Calculations with LDA in ABINIT 10.8.3 gave densities of states near the Fermi level for 8 crystals of three elements. The table collects the results. The crystal structures had been relaxed beforehand with PBEsol. No calculation enters the mean atomic mass. It is fixed by the composition.

```
crystal	DOS within 0.2 eV of the Fermi level (states/eV per atom)	mean atomic mass (u)
In3AgSn (Cm)	0.42	114.2
TiRu6W (P4/mmm)	1.17	104.8
TiRu6Mo (P4/mmm)	1.18	93.8
InAuO2 (R-3m)	0.18	85.9
SiGeSn2 (P3m1)	0.15	84.5
GaAuO2 (R-3m)	0.08	74.7
LiOsO3 (R3c)	0.55	49.0
VMoN2 (P-3m1)	0.47	43.7
```

The density of states near the Fermi level is highest for TiRu6Mo (1.18 states/eV per atom). It is lowest for GaAuO2 (0.08 states/eV per atom). The density of states near the Fermi level does not follow the mean atomic mass in any clear way here. The 3 crystals that contain oxygen have a mean density of states near the Fermi level of 0.27 states/eV per atom. For the others the mean is 0.68 states/eV per atom.